### Minimum direct gaps for crystals of four elements

For 11 crystals of four elements, VASP 6.6.1 calculations at the AM05 level give the minimum direct gaps shown below. Structures were relaxed beforehand with PBEsol. Unlike the other columns, mean atomic mass is taken from the formula rather than calculated.

| crystal | structure | minimum direct gap (eV) | mean atomic mass (u) |
|---|---|---|---|
| Sc3Ga2InN6 | P3m1 | 1.339 | 39.4 |
| Mg4TeSeS2 | P3m1 | 1.490 | 46.0 |
| AlGaIn2O6 | R3 | 2.396 | 42.2 |
| AlIn4As3P2 | I-4m2 | 0.445 | 77.3 |
| Cu2B2Te3S | C2 | 0.802 | 70.4 |
| AlAsN2O | Cc | 3.300 | 29.2 |
| NaLiV2O6 | C2/c | 3.177 | 22.8 |
| ScGa2In3N6 | Cm | 0.906 | 51.1 |
| LaYAl2O6 | I-42m | 3.636 | 37.8 |
| KLaTi2O6 | I-42m | 1.926 | 37.0 |
| SrSc2HfO6 | R32 | 2.888 | 45.2 |

The minimum direct gap is largest for LaYAl2O6, at 3.636 eV, and smallest for AlIn4As3P2, at 0.445 eV. As mean atomic mass rises, minimum direct gap mostly falls. Compare LaYAl2O6 with NaLiV2O6. With 37.8 u, LaYAl2O6 has the higher mean atomic mass (against 22.8 u), yet its minimum direct gap of 3.636 eV is larger than the 3.177 eV of NaLiV2O6. A further exception is SrSc2HfO6 against Sc3Ga2InN6: its mean atomic mass is higher (45.2 u against 39.4 u), but its minimum direct gap is larger (2.888 eV against 1.339 eV).